# Maximum shift of a host atom and gap between filled and empty levels in a set of point defects in crystals that contain oxygen

All of the numbers in the following table come from calculations with PBEsol, run in the unnamed code. They give the maximum shift of a host atom and gap between filled and empty levels of 12 point defects in crystals that contain oxygen.

<table>
<tr><th>crystal</th><th>crystal structure</th><th>defect</th><th>max. shift of a host atom (Å)</th><th>gap between filled and empty levels (eV)</th></tr>
<tr><td>WMoO6</td><td>P4/nmm</td><td>W-on-Mo antisite, cell of 32 atoms</td><td>0.01</td><td>0.167</td></tr>
<tr><td>ZrO2</td><td>P4_2/mnm</td><td>O vacancy, cell of 23 atoms</td><td>0.05</td><td>0.563</td></tr>
<tr><td>HfSnO4</td><td>Cm</td><td>Hf-on-Sn antisite (site 2 of 2), cell of 36 atoms</td><td>0.07</td><td>2.925</td></tr>
<tr><td>CdSnO3</td><td>R3c</td><td>Sn-on-Cd antisite, cell of 40 atoms</td><td>0.15</td><td>0.000</td></tr>
<tr><td>Sc3AlO6</td><td>R3</td><td>Sc-on-Al antisite, cell of 40 atoms</td><td>0.15</td><td>4.366</td></tr>
<tr><td>MgSb2O6</td><td>P4_2/mnm</td><td>O vacancy (site 1 of 2), cell of 35 atoms</td><td>0.26</td><td>1.012</td></tr>
<tr><td>CaTi2PbO6</td><td>P4mm</td><td>Ca-on-Ti antisite (site 2 of 2), cell of 40 atoms</td><td>0.27</td><td>0.000</td></tr>
<tr><td>CoMoTeO6</td><td>–</td><td>Co vacancy, sheet, cell of 35 atoms</td><td>0.29</td><td>0.000</td></tr>
<tr><td>TaVAl2O8</td><td>Cm</td><td>O vacancy (site 5 of 8), cell of 35 atoms</td><td>0.51</td><td>0.054</td></tr>
<tr><td>ZnCO3</td><td>R-3c</td><td>C interstitial, cell of 41 atoms</td><td>0.73</td><td>1.897</td></tr>
<tr><td>CaFeSeO</td><td>Pnma</td><td>Fe interstitial, cell of 33 atoms</td><td>0.84</td><td>0.277</td></tr>
<tr><td>ZnAl3GaCdO8</td><td>R3m</td><td>F interstitial, cell of 29 atoms</td><td>1.09</td><td>0.690</td></tr>
</table>

If we compare the gap between filled and empty levels with the maximum shift of a host atom, no clear pattern appears in these data. Of all the crystals listed, the F interstitial in ZnAl3GaCdO8 has the largest maximum shift of a host atom (1.09 Å) and the W-on-Mo antisite in WMoO6 the smallest (0.01 Å).